## Calculated degree of spin polarisation near the Fermi level, volume per atom and density for elemental crystals

What you see in the table are the degree of spin polarisation near the Fermi level, volume per atom and density of 6 elemental crystals, calculated with SCAN using GPAW.

```
crystal  structure  degree of spin polarisation (%)  volume per atom (Å³)  density (g/cm³)
Fe             bcc                               61                  11.6             8.02
Co             fcc                               57                  10.8             9.05
Ni             bcc                               70                  10.5             9.28
Ni             hcp                               74                  10.5             9.31
Ni             fcc                               76                  10.4             9.33
Fe             fcc                               67                   9.9             9.37
```

The density is highest for Fe (fcc) (9.37 g/cm³) and lowest for Fe (bcc) (8.02 g/cm³). If you sort by density, the volume per atom tends to drop as you go along. It is a tendency, not a strict rule. A quick split helps here: the 3 crystals that contain nickel come to 9.31 g/cm³ in mean density, the others to 8.81 g/cm³.